## Calculated degree of spin polarisation near the Fermi level, density of states near the Fermi level and maximum atomic spin moment of crystals that contain oxygen

Calculations with WC in SIESTA yield the degree of spin polarisation near the Fermi level, density of states near the Fermi level and maximum atomic spin moment of 8 crystals that contain oxygen, which the table collects.

| crystal | degree of spin polarisation (%) | DOS within 0.2 eV of the Fermi level (states/eV per atom) | max. spin moment of an atom (μB) |
|---|---|---|---|
| Ti2FeRuO6 (R3) | 98.0 | 0.534 | 3.435 |
| NbFeSn2O6 (P4/mmm) | 41.7 | 0.303 | 3.179 |
| LaMnO3 (cubic perovskite) | 26.9 | 0.227 | 3.167 |
| TiMnPb2O6 (P4/mmm) | 93.5 | 0.162 | 2.657 |
| BeCo3O4 (I-42m) | 52.2 | 1.033 | 2.417 |
| Sr2HfRuO6 (I4/m) | 93.7 | 0.269 | 1.300 |
| NiCuO2 (R-3m) | 84.8 | 0.527 | 0.785 |
| NiAuO2 (R-3m) | 65.3 | 0.521 | 0.723 |

The highest density of states near the Fermi level in the table belongs to BeCo3O4, the lowest density of states near the Fermi level to TiMnPb2O6. In this table, the density of states near the Fermi level and the degree of spin polarisation near the Fermi level are not related in any clear way.